Below, the volume per atom and formation energy are listed for 13 crystals that contain nickel. These values were obtained from calculations with PBE+U in VASP 6.6.1. The mean atomic mass is not a result of the calculations but follows directly from the formula.

| crystal | structure | volume per atom (Å³) | mean atomic mass (u) | formation energy (eV/atom) |
|---|---|---|---|---|
| CaNiF5 | C2/c | 14.3 | 28 | −2.934 |
| NaMnNiF6 | C2/c | 12.1 | 28 | −2.659 |
| CaNi2B2O6 | I-42m | 12.1 | 25 | −2.374 |
| SrHoNi2O5 | P4/mmm | 12.3 | 50 | −2.339 |
| Ca2Ni2SiO7 | P-42_1m | 13.0 | 28 | −2.331 |
| V2MnNi2O8 | Cmce | 11.6 | 31 | −2.015 |
| Na2LiNiO3 | P4_2/mnm | 12.6 | 23 | −1.471 |
| Tl2Ni2O3F2 | C2/m | 14.7 | 68 | −1.323 |
| Co6NiO8 | Fm-3m | 10.1 | 36 | −1.205 |
| EuNiGe | P2_1/c | 21.3 | 94 | −0.545 |
| Gd3Co2Ni7 | R-3m | 14.7 | 83 | −0.296 |
| GdNi3Sn6 | Pmmn | 21.0 | 105 | −0.237 |
| SmGd2Fe6Ni3 | R-3m | 15.5 | 81 | −0.110 |

The volume per atom and the mean atomic mass broadly rise together: the crystals with a larger volume per atom mostly have a higher mean atomic mass. Against this tendency, Na2LiNiO3 has a larger volume per atom than Co6NiO8 (12.6 Å³ against 10.1 Å³) and still a lower mean atomic mass (23 u against 36 u). The 7 crystals that contain oxygen have a mean volume per atom of 12.3 Å³, and the others one of 16.5 Å³. Of all crystals listed, EuNiGe has the largest volume per atom, at 21.3 Å³, and Co6NiO8 the smallest, at 10.1 Å³.